## Values of refractive index, birefringence and formation energy for a set of crystals that contain hafnium

Below are the refractive index, birefringence and formation energy of 6 crystals that contain hafnium, all calculated with PBEsol in VASP.

```
crystal                    long-wavelength refractive index  birefringence, extraordinary less ordinary index  formation energy (eV/atom)
MgHfO3 (R32)                                            2.0                                            0.0399                       −3.27
HfPbO3 (P4mm)                                           2.5                                           −0.0752                       −2.65
HfZn2GeO6 (R3)                                          2.2                                           −0.0324                       −2.18
Y2Hf2O7 (Fd-3m)                                         2.1                                            0.0000                       −3.68
HfSi4GeN8 (F-43m)                                       2.5                                            0.0000                       −1.01
CaHfO3 (cubic perovskite)                               2.1                                            0.0000                       −3.35
```

In terms of formation energy, the range runs from −3.68 eV/atom for Y2Hf2O7 up to −1.01 eV/atom for HfSi4GeN8. Where the refractive index is higher, the formation energy tends to be higher too. Y2Hf2O7 doesn't follow this. Its refractive index is higher than that of MgHfO3 (2.1 against 2.0), yet its formation energy, −3.68 eV/atom, is lower than the −3.27 eV/atom of MgHfO3.